**Calculated band gap, density and formation energy for crystals that contain magnesium**

Scope: 11 crystals that contain magnesium. Quantities: band gap, density and formation energy. All were calculated with PBE+D3(BJ) in VASP 6.6.1.

```
crystal	band gap (eV)	density (g/cm³)	formation energy (eV/atom)
Mg2SbTe2 (P6_3/mmc)	0.000	5.20	-0.279
MgHgTe10 (C2/m)	0.000	6.59	-0.022
MgHg2SnO5 (P3m1)	0.000	8.28	-0.999
Mg2BiSbN4 (I-4m2)	0.000	7.32	-0.060
Mg2ZnCdO4 (P4/mmm)	0.231	5.60	-1.919
Mg2Cd2TeS3 (P3m1)	0.390	4.00	-0.935
MgAlGaS4 (R3m)	0.410	2.98	-1.016
Mg3AsP (Cmme)	0.459	2.71	-0.455
MgSnO2 (P4/nmm)	1.498	5.03	-1.886
Mg2SnO4 (spinel)	2.004	4.83	-2.378
Mg2PbIBr5 (Pm)	2.761	4.74	-1.431
```

Crystals with a larger band gap mostly have a lower density. Compare MgSnO2 and Mg2Cd2TeS3. Band gap: 1.498 eV and 0.390 eV. Density: 5.03 g/cm³ and 4.00 g/cm³. So MgSnO2 has the larger band gap but the higher density.